**Table of lattice parameter a and formation energy for crystals of space group I4_1/amd that contain nitrogen**

The table below lists the lattice parameter a and formation energy of 8 crystals of space group I4_1/amd that contain nitrogen, all calculated with PBE in CP2K.

```
crystal  a (Å)  formation energy (eV/atom)
YScN2     4.74                       −1.83
ScAlN2    4.39                       −1.52
TiNbN2    4.35                       −1.41
Ti2N      4.15                       −1.35
ScGaN2    4.51                       −0.97
V2N       4.01                       −0.91
BaLi4N2   3.90                       −0.43
BaAg4N2   4.12                        0.33
```

As a rule of thumb for this table, a higher formation energy goes along with a smaller lattice parameter a, though not in every case. One exception to this is ScGaN2, which has a higher formation energy than TiNbN2 (−0.97 eV/atom against −1.41 eV/atom), yet its lattice parameter a of 4.51 Å is larger than the 4.35 Å of TiNbN2. Splitting the table helps here: the 3 crystals that contain scandium reach a mean lattice parameter a of 4.55 Å, and the remaining ones 4.11 Å.